### Table of maximum zone-centre phonon frequency without LO shift and estimated Vickers hardness for crystals of space group Cm

Calculations with PET-OMAD-S in UPET yield the maximum zone-centre phonon frequency without LO shift and estimated Vickers hardness for 8 crystals of space group Cm. These values make up the table. Unlike the other columns, the mean atomic mass requires no calculation beyond the formula.

```
crystal      max. phonon at Γ, no LO shift (cm⁻¹)  estimated Vickers hardness (GPa)  mean atomic mass (u)
In7Sb4As3                                     206                                 3                   108
In6SbAs5                                      221                                 4                    99
GaAlSb2                                       239                                 4                    85
Al8In2Sb5P5                                   417                                 4                    60
Al7Sb4As3                                     345                                 5                    64
Ga7Sb4As3                                     244                                 5                    86
Si3Ge11                                       389                                 6                    63
SiGe3Sn2N8                                    862                                21                    43
```

As a rule, a higher estimated Vickers hardness goes with a higher maximum zone-centre phonon frequency without LO shift, though the rule need not hold for every pair. Ga7Sb4As3 and Al8In2Sb5P5 form an exception. The estimated Vickers hardness of Ga7Sb4As3 (5 GPa) is higher than that of Al8In2Sb5P5 (4 GPa). Even so, the maximum zone-centre phonon frequency without LO shift of Ga7Sb4As3 (244 cm⁻¹) is lower than that of Al8In2Sb5P5 (417 cm⁻¹). At 21 GPa, the estimated Vickers hardness of SiGe3Sn2N8 is the highest in the table. At the other end stands In7Sb4As3, with 3 GPa.